What this table holds is the distance to the site's neighbours and change in volume per atom of 8 point defects in crystals that contain gallium. None of it is measured: every value comes from r2SCAN+D3(BJ) calculations run in VASP 6.6.1.

<table>
<tr><th>crystal</th><th>crystal structure</th><th>defect</th><th>mean distance to neighbours (Å)</th><th>change in volume (%)</th></tr>
<tr><td>Ga5Sb2AsP2</td><td>R3m</td><td>20% Zn</td><td>2.55</td><td>-1.903</td></tr>
<tr><td>GaIn3Te4</td><td>P3m1</td><td>8.33% Cd</td><td>2.80</td><td>-1.601</td></tr>
<tr><td>Ga2TeSe</td><td>P6_3mc</td><td>As-doped, cell of 32 atoms</td><td>2.44</td><td>-1.390</td></tr>
<tr><td>AlGaIn2Te4</td><td>P3m1</td><td>Zn-doped, cell of 32 atoms</td><td>2.61</td><td>-1.222</td></tr>
<tr><td>Ga2Tl2TeSe3</td><td>R3m</td><td>16.7% Sb</td><td>2.61</td><td>0.276</td></tr>
<tr><td>Ga4Te3Se</td><td>P3m1</td><td>6.25% Cd</td><td>2.70</td><td>0.469</td></tr>
<tr><td>Ga2AsN</td><td>P-4m2</td><td>Sb-doped, cell of 32 atoms</td><td>2.61</td><td>5.627</td></tr>
<tr><td>AlGaIn2O6</td><td>R3</td><td>Pb-doped, cell of 40 atoms</td><td>2.27</td><td>6.013</td></tr>
</table>

Of all the crystals here, the change in volume per atom is largest for Pb-doped AlGaIn2O6 (6.013 %) and smallest for Ga5Sb2AsP2 with 20% Zn (-1.903 %). Knowing the change in volume per atom of a crystal here doesn't tell you much about its distance to the site's neighbours, since the two aren't related in any obvious way. The mean change in volume per atom is -0.694 % for the 5 crystals that contain tellurium and 3.246 % for all the rest.